Below are calculated formation energies for 12 crystals of three elements. The method throughout is PBE, and the code is Quantum ESPRESSO 7.5. The mean atomic mass column is taken from the formula, not from any of the runs.

```
crystal            formation energy (eV/atom)  mean atomic mass (u)
SiCO4 (F222)                           -1.683                 17.35
LiNbO3 (R-3c)                          -2.555                 29.57
MnZnF4 (Cmmm)                          -2.330                 32.72
CdSeO4 (Pmn2_1)                        -0.835                 42.56
ZnAl2Se4 (spinel)                      -0.797                 62.18
Al2RhRu (Heusler)                      -0.899                 64.49
GaRu2P (P2_1)                          -0.415                 75.71
Sn5SeS4 (Immm)                         -0.417                 80.08
CrWN (P4/nmm)                          -0.145                 83.28
YMgTl (P-62m)                          -0.354                105.86
CdHg5S6 (Pm)                           -0.215                108.98
Ba3Cd2Sb4 (C2/m)                       -0.797                124.87
```

Of all the entries, CrWN has the highest formation energy, at -0.145 eV/atom, and LiNbO3 has the lowest, at -2.555 eV/atom. Crystals with a higher mean atomic mass tend to have a higher formation energy as well, though this is a tendency and not a strict rule. For Ba3Cd2Sb4 and CrWN the rule breaks down. The mean atomic mass is 124.87 u for Ba3Cd2Sb4 and 83.28 u for CrWN, while the formation energy is -0.797 eV/atom for Ba3Cd2Sb4 and -0.145 eV/atom for CrWN, so the formation energy of Ba3Cd2Sb4 is lower.